**Table of outward shift of the neighbours and defect formation energy for point defects in crystals that contain molybdenum**

Below you find the outward shift of the neighbours and defect formation energy of 7 point defects in crystals that contain molybdenum. None of these values were measured. They were calculated with PET-MAD-S 1.6 in UPET.

```
crystal,crystal structure,defect,mean outward shift of neighbours (Å),defect formation energy (eV)
WMo7N8,Pmm2,"Mo vacancy (site 1 of 5), cell of 31 atoms",0.03,0.267
HfTiMo2Si4,C2/m,"Mo-on-Ti antisite, cell of 32 atoms",-0.03,0.702
TaMoCN,P-6m2,"C vacancy, cell of 31 atoms",0.07,1.436
TiAl6Mo,C2/m,"Al vacancy (next to 8 Al, 2 Mo and 2 Ti), cell of 23 atoms",-0.02,1.740
V2RuMo,Heusler,"Mo vacancy, cell of 31 atoms",-0.06,2.042
RhMo,R-3m,"Rh vacancy, −1% biaxial strain in the (0001) plane, cell of 31 atoms",-0.02,2.849
MoTe2,–,"Mo-on-Te antisite (site 1 of 2), sheet, cell of 36 atoms",0.05,4.258
```

Which crystal has the highest defect formation energy? The answer is the Mo-on-Te antisite in MoTe2, with 4.258 eV. The lowest defect formation energy is found for the Mo vacancy in WMo7N8, with 0.267 eV. The defect formation energy does not rise or fall in any clear way with the outward shift of the neighbours. For these crystals, the two seem unrelated. The defect energies are for atoms exchanged with the pure elements. All of the defects are neutral.